Listed below are the density of states near the Fermi level, change in volume per atom, substitution energy and distance to the site's neighbours of 9 point defects in crystals that contain tellurium, as obtained from calculations at the rev-vdW-DF2 level with VASP 6.6.1.

<table>
<tr><th>crystal</th><th>crystal structure</th><th>defect</th><th>DOS within 0.4 eV of the Fermi level (states/eV per atom)</th><th>change in volume (%)</th><th>substitution energy (eV)</th><th>mean distance to neighbours (Å)</th></tr>
<tr><td>HfTiTe2Se2</td><td>Pm</td><td>Cl-doped, cell of 24 atoms</td><td>0.45</td><td>-0.93</td><td>-1.395</td><td>2.6329</td></tr>
<tr><td>TaWTe4</td><td>P-6m2</td><td>V-doped, cell of 24 atoms</td><td>0.40</td><td>-0.51</td><td>0.008</td><td>2.7503</td></tr>
<tr><td>HfPtTe2S2</td><td>Pm</td><td>P-doped, cell of 24 atoms</td><td>0.27</td><td>-0.14</td><td>1.101</td><td>2.4952</td></tr>
<tr><td>WSnTe4</td><td>P-6m2</td><td>Bi-doped, cell of 24 atoms</td><td>0.40</td><td>0.16</td><td>0.213</td><td>3.1670</td></tr>
<tr><td>Hf4TeSe7</td><td>P3m1</td><td>I-doped, cell of 36 atoms</td><td>0.25</td><td>1.03</td><td>0.266</td><td>2.9807</td></tr>
<tr><td>HfTaTe4</td><td>P2/m</td><td>I-doped, cell of 24 atoms</td><td>0.45</td><td>1.16</td><td>-0.383</td><td>2.9667</td></tr>
<tr><td>TaTeSe</td><td>P-6m2</td><td>Bi-doped, cell of 24 atoms</td><td>0.66</td><td>2.13</td><td>2.130</td><td>3.0695</td></tr>
<tr><td>TiMoTe2S2</td><td>P3m1</td><td>Bi-doped, cell of 24 atoms</td><td>0.38</td><td>3.90</td><td>3.833</td><td>2.6369</td></tr>
<tr><td>NbWTe2Se2</td><td>P-6m2</td><td>Sb-doped, cell of 24 atoms</td><td>0.55</td><td>4.62</td><td>2.049</td><td>3.0053</td></tr>
</table>

Of all entries, Sb-doped NbWTe2Se2 has the largest change in volume per atom and Cl-doped HfTiTe2Se2 the smallest change in volume per atom, at 4.62 % and -0.93 % respectively. For most pairs of crystals in the table, the one with the higher substitution energy also has the larger change in volume per atom. One departure from the trend concerns P-doped HfPtTe2S2 and I-doped HfTaTe4. With 1.101 eV against -0.383 eV, P-doped HfPtTe2S2 has the higher substitution energy, but its change in volume per atom (-0.14 %) is smaller than that of I-doped HfTaTe4 (1.16 %). Crystals that contain hafnium, 4 in number, show a mean change in volume per atom of 0.28 %, while the others show 2.06 %. Defect energies are given for neutral defects, taking the pure elements as the source and sink of exchanged atoms.